Table of formation energy, density and mean nearest-neighbour distance for crystals of space group P6/mmm

The table lists the formation energy, density and mean nearest-neighbour distance of 16 crystals of space group P6/mmm. All values were calculated with PET-MAD-S 1.6 in UPET 0.3.1.

```
crystal,formation energy (eV/atom),density (g/cm³),mean nearest-neighbour distance (Å)
Sr2PtGe3,0.022,4.769,2.701
Ca2PtGe3,-0.026,4.742,2.640
LiInC12,-0.026,2.786,1.636
Ba2PtGe3,-0.038,4.397,2.754
AlB2,-0.039,3.216,1.940
LiHgC12,-0.085,3.395,1.662
LaCu5,-0.155,8.315,2.575
CaZn3Cu2,-0.268,6.285,2.611
Sc2Ta2Al3,-0.358,6.982,2.733
Nb4Al3,-0.363,6.419,2.631
BaGa2,-0.592,5.341,2.897
SrCaPt10,-0.593,15.636,2.753
LaIr3B2,-0.708,14.795,2.348
BaP2,-0.780,4.481,2.795
LaPt5,-0.842,16.520,2.771
La2Al3Ga3Pd4,-0.861,7.474,2.715
```

At one end of the density column stands LaPt5 with 16.520 g/cm³. At the other end stands LiInC12 with 2.786 g/cm³. The formation energy mostly runs against the density. A higher density usually comes with a lower formation energy.

LaCu5 and BaP2 go against this. Although LaCu5 has the higher density of the two (8.315 g/cm³ and 4.481 g/cm³), its formation energy of -0.155 eV/atom is higher than the -0.780 eV/atom of BaP2. Crystals that contain lanthanum, 4 in all, average 11.776 g/cm³ in density, against 5.704 g/cm³ for the rest. The density of Ba2PtGe3 is 4.397 g/cm³, close to the 4.481 g/cm³ of BaP2. The formation energy, however, is -0.038 eV/atom for Ba2PtGe3 and -0.780 eV/atom for BaP2. In the series Ca2PtGe3 4.742 g/cm³, Sr2PtGe3 4.769 g/cm³, Ba2PtGe3 4.397 g/cm³, one element moves down its group, but the density neither rises nor falls all the way.